**Screening of films that contain magnesium: ionisation energy, band gap, electron affinity and surface energy**

This table reports calculated ionisation energy, band gap, electron affinity and surface energy for 7 films that contain magnesium. All values come from PBEsol calculations performed in GPAW 26.7.0.

```
crystal         crystal structure    film  ionisation energy (eV)  band gap (eV)  electron affinity (eV)  surface energy (J/m²)
K2MgH2F2(001)              I4/mmm  19.9 Å                     4.3           3.58                   0.699                   0.14
La2MgTiO6(010)             P2_1/c   5.6 Å                     5.3           3.33                   1.947                   1.13
MgSnO2(010)                P2_1/m   7.1 Å                     4.6           1.73                   2.903                   0.79
Mg2Sn(111)           antifluorite  15.6 Å                     3.4           0.20                   3.164                   0.51
Mg4SiGe(11-20)               R-3m   9.0 Å                     3.9           0.44                   3.420                   0.84
MgGeN2(100)                Pna2_1  11.0 Å                     4.9           1.41                   3.486                   1.80
MgTe2(110)                   Pa-3   5.0 Å                     5.0           1.02                   3.935                   0.44
```

An inverse relation between electron affinity and band gap is apparent. Crystals whose electron affinity is larger generally have a smaller band gap, though not in every case. MgGeN2(100) and Mg2Sn(111) go against this tendency. MgGeN2(100) has the larger electron affinity of the two (3.486 eV against 3.164 eV). Yet its band gap is larger: 1.41 eV against 0.20 eV. The largest band gap in the table belongs to K2MgH2F2(001), with 3.58 eV. At the other end of the range lies Mg2Sn(111), with 0.20 eV.